A table of density of states near the Fermi level and mean nearest-neighbour distance for crystals that contain scandium

For 10 crystals that contain scandium we list here the density of states near the Fermi level and mean nearest-neighbour distance, which were obtained from calculations with PBE+D3(BJ), carried out in VASP 6.6.1. The column of mean atomic masses is derived from the formulae and does not depend on the calculations.

<table>
<tr><th>crystal</th><th>structure</th><th>DOS within 0.2 eV of the Fermi level (states/eV per atom)</th><th>mean atomic mass (u)</th><th>mean nearest-neighbour distance (Å)</th></tr>
<tr><td>ScVSe2O2</td><td>P-6m2</td><td>0.61</td><td>48</td><td>2.3645</td></tr>
<tr><td>ScAu2AsP2</td><td>P-6m2</td><td>0.29</td><td>96</td><td>2.4061</td></tr>
<tr><td>ScGa2AsP2</td><td>P-6m2</td><td>0.13</td><td>54</td><td>2.4531</td></tr>
<tr><td>ScNbSe2S2</td><td>P3m1</td><td>0.93</td><td>60</td><td>2.5423</td></tr>
<tr><td>ScIn2AsP2</td><td>P-6m2</td><td>0.12</td><td>69</td><td>2.5606</td></tr>
<tr><td>ScNbSe4</td><td>P2/m</td><td>0.21</td><td>76</td><td>2.5955</td></tr>
<tr><td>ScTl2AsP2</td><td>P-6m2</td><td>0.28</td><td>98</td><td>2.6171</td></tr>
<tr><td>Sc2Bi2S3</td><td>R-3m</td><td>0.85</td><td>86</td><td>2.6435</td></tr>
<tr><td>ScTaTe2Se2</td><td>P3m1</td><td>0.65</td><td>107</td><td>2.7033</td></tr>
<tr><td>ScPd5I2</td><td>I4/mmm</td><td>0.44</td><td>104</td><td>2.7351</td></tr>
</table>

- If one sets the density of states near the Fermi level against the mean nearest-neighbour distance, no consistent pattern emerges for these crystals.
- The 4 crystals that contain phosphorus have a mean density of states near the Fermi level of 0.21 states/eV per atom, whereas the others average 0.61 states/eV per atom.
- Of the crystals listed, ScNbSe2S2 has the highest density of states near the Fermi level, 0.93 states/eV per atom, and ScIn2AsP2 the lowest, at 0.12 states/eV per atom.